## Crystals of space group C2/m: band gaps from calculations

For 15 crystals of space group C2/m we calculated the band gaps with LDA (VWN) in FLEUR, and the table collects the results. Before any of this, the structures had already been relaxed with PBE+D3(BJ). The mean atomic mass is not a calculated result. It follows directly from the formula.

| crystal | band gap (eV) | mean atomic mass (u) |
|---|---|---|
| PtSnTe4 | 0.00 | 137.4 |
| PtSnS4 | 0.50 | 73.7 |
| PtSnSe2S2 | 0.00 | 89.3 |
| ZrPtS4 | 0.30 | 69.1 |
| ReMoS4 | 0.00 | 68.4 |
| GaCuBr4 | 0.27 | 75.5 |
| TaPtSe4 | 0.00 | 115.3 |
| Sb2Te3 | 0.00 | 125.3 |
| ZrHfO4 | 4.01 | 55.6 |
| LiBiBr4 | 2.26 | 89.3 |
| Bi4AsTe4I | 0.00 | 154.8 |
| Sb2S3 | 0.67 | 67.9 |
| Cd3Bi2S2Cl8 | 2.56 | 73.5 |
| PtSnSe4 | 0.00 | 104.9 |
| InCuBr4 | 0.25 | 83.0 |

If you sort by band gap, the mean atomic mass tends to drop as you go along. It is a tendency, not a strict rule. Not every pair fits. For LiBiBr4 the band gap is 2.26 eV and for ReMoS4 it is 0.00 eV, so LiBiBr4 is ahead there. Its mean atomic mass, however, is higher: 89.3 u for LiBiBr4, 68.4 u for ReMoS4. The 3 crystals that contain bismuth have a mean band gap of 1.61 eV. For the rest, the mean is 0.50 eV.